## Volume per atom, elastic constant C13, Young's modulus and Debye temperature of crystals that contain niobium

The volume per atom, elastic constant C13, Young's modulus and Debye temperature shown for these 11 crystals that contain niobium are calculated values, obtained with PET-OMat-S in UPET 0.3.1.

| crystal | structure | volume per atom (Å³) | C13 (GPa) | Young's modulus (GPa) | elastic Debye temperature (K) |
|---|---|---|---|---|---|
| NbCrN2 | P-6m2 | 9.73 | 127.19 | 410 | 732 |
| TiNb2MoN4 | P3m1 | 10.52 | 168.69 | 489 | 769 |
| Ta3Nb5N8 | P3m1 | 11.05 | 152.38 | 530 | 670 |
| Hf2NbCN2 | P3m1 | 11.71 | 176.23 | 364 | 515 |
| Nb4CN4 | I4/m | 11.81 | 182.11 | 281 | 581 |
| NbCo6W | P4/mmm | 11.84 | 168.84 | 311 | 484 |
| NbVAg2O6 | R3 | 12.16 | 62.73 | 45 | 234 |
| NbWMoSi6 | I4mm | 14.01 | 95.04 | 351 | 618 |
| Nb3AlCu2 | P4/mmm | 15.72 | 122.74 | 140 | 348 |
| TiNbCu | P4/nmm | 15.73 | 100.32 | 97 | 297 |
| NbMnSb2 | P-3m1 | 20.96 | 74.41 | 127 | 306 |

Sorting the table by Young's modulus reveals a broad trend: crystals with a higher Young's modulus mostly have a higher Debye temperature too. The rule does not hold for every pair. Ta3Nb5N8 has a higher Young's modulus than NbCrN2 (530 GPa against 410 GPa), yet a lower Debye temperature (670 K against 732 K). The highest Debye temperature in the table belongs to TiNb2MoN4, at 769 K, and the lowest Debye temperature to NbVAg2O6, at 234 K.